Crystals of space group P4mm that contain silver: densities of states near the Fermi level

This table covers 7 crystals of space group P4mm that contain silver. Its columns hold the densities of states near the Fermi level, which we obtain from PBE calculations in GPAW. PBEsol supplies the relaxed structures on which these calculations rest. We obtain the mean atomic mass from the formula alone, not from the calculations.

\begin{tabular}{lrr}
\hline
crystal & mean atomic mass (u) & DOS within 0.2 eV of the Fermi level (states/eV per atom) \\
\hline
Al2CuAg & 56 & 0.4 \\
Sc2CuAg & 65 & 1.3 \\
Ti2CuAg & 67 & 0.6 \\
CoAg & 83 & 0.9 \\
CoCuAg2 & 85 & 0.8 \\
LiLaAg4Ge4 & 87 & 0.4 \\
Nb2CuAg & 89 & 0.9 \\
\hline
\end{tabular}

In this table, the mean atomic mass and the density of states near the Fermi level show no clear relation.